Calculated density and volume per atom of crystals that contain chlorine

This table holds calculated density and volume per atom for 10 crystals that contain chlorine, obtained with PET-MAD-S 1.6 in UPET. The mean atomic mass was not a calculated result but followed from the formula.

```
crystal     structure  density (g/cm³)  mean atomic mass (u)  volume per atom (Å³)
Li6CdCl8        Fm-3m            2.612                  29.2                 18.55
Ca2NCl           R-3m            2.832                  32.4                 19.00
NaLiAg2Cl4       Pmm2            3.884                  48.4                 20.71
CuAgCl2          P3m1            4.531                  60.6                 22.20
BiClF2         P4/mmm            4.231                  70.6                 27.71
Cs2InAgCl6      Fm-3m            4.000                  70.1                 29.11
Ag4Br3Cl        P-43m            4.961                  88.3                 29.57
Cs2NaLuCl6      Fm-3m            3.738                  67.6                 30.05
Cs2GeCl6        Fm-3m            3.324                  61.2                 30.59
CsCdI2Cl         Pmmm            4.753                 106.9                 37.35
```

As a tendency, crystals with a larger volume per atom also showed a higher mean atomic mass. Cs2GeCl6 and BiClF2 went against this. Cs2GeCl6 had the larger volume per atom, 30.59 Å³ against 27.71 Å³, but its mean atomic mass, 61.2 u, was lower than the 70.6 u of BiClF2. The mean volume per atom was 31.77 Å³ for the 4 crystals that contain caesium, against 22.96 Å³ for the rest.